In the following table, 10 crystals of three elements are compared by their density of states near the Fermi level and formation energy, as calculated with WC in GPAW.

\begin{tabular}{lrrr}
\hline
crystal & structure & DOS within 0.2 eV of the Fermi level (states/eV per atom) & formation energy (eV/atom) \\
\hline
Nb2AlCu & Pmmm & 0.654 & -0.1283 \\
LiAl2Rh & Heusler & 0.374 & -0.6961 \\
Lu2Pd2Pb & P4/mbm & 0.536 & -0.8255 \\
TaMoC2 & P4/mmm & 0.455 & -0.2912 \\
Si3GeC2 & P3m1 & 0.255 & 0.1909 \\
PdSnBr6 & R-3 & 0.725 & -0.5568 \\
Ti2InW & P4/mmm & 0.662 & -0.2149 \\
PdSnF6 & R-3 & 0.700 & -1.8541 \\
Mg2PdPt & Heusler & 0.371 & -0.7767 \\
Ti2NbC3 & P-3m1 & 0.278 & -0.8496 \\
\hline
\end{tabular}

Values of the formation energy extend from 0.1909 eV/atom in the case of Si3GeC2 to -1.8541 eV/atom in the case of PdSnF6. A trend linking the formation energy to the density of states near the Fermi level cannot be discerned among these values. A mean formation energy of -1.0033 eV/atom is found for the 4 crystals that contain palladium, against -0.3315 eV/atom for all others in the table.